Collected below are the density of states near the Fermi level and work function of 13 films with (111) faces, obtained from PBE calculations carried out with PySCF 2.15.1. Geometries were taken from an earlier relaxation with PBEsol.

```
crystal,crystal structure,film,DOS within 0.2 eV of the Fermi level (states/eV per atom),work function (eV)
Pt(111),fcc,6.8 Å,2.195,5.8
Zr(111),fcc,7.7 Å,1.691,4.5
Ir(111),fcc,6.6 Å,1.293,1.9
Mo(111),bcc,5.4 Å,1.252,4.1
Ta(111),bcc,7.6 Å,1.180,3.9
PtRu3(111),Cu3Au type,6.6 Å,1.174,5.2
Pt3Ru2Sn4(111),–,"11 Å, Ru at the surface",0.934,5.2
AgPt3(111),Cu3Au type,9.1 Å,0.847,5.3
CoSi2(111),–,"9 Å, Si at the surface",0.712,5.2
W(111),bcc,10.9 Å,0.468,4.1
Ag2Pt3Sn4(111),–,"11 Å, Ag at the surface",0.387,4.3
Al3Rh(111),Cu3Au type,4.4 Å,0.356,4.7
Ag(111),fcc,7.0 Å,0.297,4.5
```

Within this set, Pt(111) shows the largest work function and Ir(111) the smallest. Across these crystals, work function and density of states near the Fermi level appear to vary independently of one another. The 5 crystals that contain platinum have a mean work function of 5.2 eV, compared with 4.1 eV for the rest.